The table below covers 13 point defects in crystals that contain antimony. For each one it gives the change in volume per atom, distance to the site's neighbours and substitution energy as I computed them with SevenNet-l3i5+D3(BJ) in SevenNet.

<table>
<tr><th>crystal</th><th>crystal structure</th><th>defect</th><th>change in volume (%)</th><th>mean distance to neighbours (Å)</th><th>substitution energy (eV)</th></tr>
<tr><td>Sb2O5</td><td>Cmcm</td><td>N-doped, cell of 42 atoms</td><td>0.3</td><td>2.015</td><td>3.76</td></tr>
<tr><td>Sb4Se3SI4</td><td>Pm</td><td>P-doped, cell of 24 atoms</td><td>-1.4</td><td>2.606</td><td>0.87</td></tr>
<tr><td>AlGa2SbP2</td><td>Imm2</td><td>Fe-doped, −2.25% biaxial strain in the (001) plane, cell of 30 atoms</td><td>-1.0</td><td>2.331</td><td>0.63</td></tr>
<tr><td>AlGa3Sb4</td><td>R3m</td><td>Ti-doped, cell of 32 atoms</td><td>1.1</td><td>2.624</td><td>0.62</td></tr>
<tr><td>Sb2AsS2</td><td>C2/m</td><td>Mn-doped, cell of 30 atoms</td><td>-2.2</td><td>2.517</td><td>0.28</td></tr>
<tr><td>Sb4AsPS4</td><td>Cm</td><td>Se-doped, cell of 30 atoms</td><td>0.7</td><td>2.761</td><td>0.22</td></tr>
<tr><td>Al2Ga2InSb5</td><td>R3m</td><td>Sn-doped, cell of 40 atoms</td><td>-0.1</td><td>2.662</td><td>0.17</td></tr>
<tr><td>SbSI</td><td>Pnma</td><td>Sn-doped, cell of 24 atoms</td><td>-0.5</td><td>2.717</td><td>-0.17</td></tr>
<tr><td>Sb2Te3</td><td>R-3m</td><td>Cr-doped, cell of 35 atoms</td><td>-1.7</td><td>2.781</td><td>-0.21</td></tr>
<tr><td>Ag3SbS3</td><td>R3c</td><td>Pb-doped, cell of 28 atoms</td><td>-0.9</td><td>2.727</td><td>-0.21</td></tr>
<tr><td>AlGaSbP</td><td>R3m</td><td>S-doped, cell of 28 atoms</td><td>0.4</td><td>2.472</td><td>-0.26</td></tr>
<tr><td>BiSb3Te3Se3</td><td>R3m</td><td>Br-doped, cell of 30 atoms</td><td>1.3</td><td>3.141</td><td>-0.39</td></tr>
<tr><td>Sb2Te2S</td><td>R3m</td><td>Br-doped, cell of 35 atoms</td><td>2.4</td><td>3.073</td><td>-0.55</td></tr>
</table>

N-doped Sb2O5 has the highest substitution energy in the table at 3.76 eV, and Br-doped Sb2Te2S has the lowest substitution energy at -0.55 eV. I see a tendency for a higher substitution energy to come with a smaller distance to the site's neighbours, with a few entries that don't follow it. It doesn't hold for every pair. For Se-doped Sb4AsPS4 I get a substitution energy of 0.22 eV and a distance to the site's neighbours of 2.761 Å, for S-doped AlGaSbP a substitution energy of -0.26 eV and a distance to the site's neighbours of 2.472 Å, so Se-doped Sb4AsPS4 has the higher substitution energy but its distance to the site's neighbours is larger. Averaged over the 3 crystals that contain tellurium, the substitution energy is -0.38 eV. For the rest it is 0.59 eV.